This table contains calculated values of the Young's modulus, Debye temperature and band gap for 9 crystals that contain antimony. The calculations were made with PBEsol in Quantum ESPRESSO.

```
crystal     structure  Young's modulus (GPa)  elastic Debye temperature (K)  band gap (eV)
CsMnSb         P4/nmm                  30.53                         159.30            0.6
KMnSb          P4/nmm                  41.42                         214.07            0.6
La2SbAs        P4/mmm                  90.15                         249.98            0.0
Al2GaSb3         P3m1                  75.95                         273.34            0.5
Mg2NiAgSb2      P-4m2                  98.39                         300.53            0.0
Al2GaSb2P        Imm2                  86.19                         316.53            0.4
PbSbAsO6         P312                 128.58                         376.64            1.9
Sc2SbP         P4/mmm                 121.31                         380.94            0.0
B6SbAsP4         C222                 315.36                         802.11            0.7
```

The Young's modulus mostly increases along with the Debye temperature. This does not hold for Al2GaSb3 and La2SbAs. The Debye temperature of Al2GaSb3 is higher, 273.34 K against 249.98 K, while its Young's modulus is lower, 75.95 GPa against 90.15 GPa.